Crystals that contain silicon and their calculated Fermi velocity and volume per atom

This table reports calculated Fermi velocity and volume per atom for 18 crystals that contain silicon. The calculations were made with PW91 in SIESTA 5.4.2.

```
crystal     structure  mean Fermi velocity (×10⁵ m/s)  volume per atom (Å³)
SiC         rock salt                            5.25                  8.50
SiC           WC type                           10.71                  9.38
NiSi             Pmmn                            5.73                 11.71
ZnSiN2          P-6m2                            4.85                 11.92
CoSi2        fluorite                            7.36                 13.01
RuSi             R-3m                            5.97                 13.49
CoMoSi   half-Heusler                            1.83                 14.28
PdSi        CsCl type                            8.47                 14.66
TiSi             Cmmm                            4.30                 14.77
CrSi2        fluorite                            5.95                 15.69
TaSi             Cmmm                            8.15                 15.95
PdSi        NiAs type                            8.95                 16.07
PtMoSi   half-Heusler                            2.28                 17.44
HfSi             Cmmm                            5.02                 17.89
TiSi2        fluorite                            3.13                 17.94
PdSi      zinc blende                            9.56                 20.45
LuIn2Si        P4/mmm                            7.39                 22.17
BaSi2       CdI2 type                            5.45                 26.02
```

The Fermi velocity ranges from 1.83 ×10⁵ m/s for CoMoSi to 10.71 ×10⁵ m/s for SiC (WC type). No clear trend links the volumes per atom in the table to the Fermi velocities. Of the crystals in the table, 3 contain palladium. Their mean Fermi velocity is 8.99 ×10⁵ m/s, compared with 5.56 ×10⁵ m/s for the remaining ones.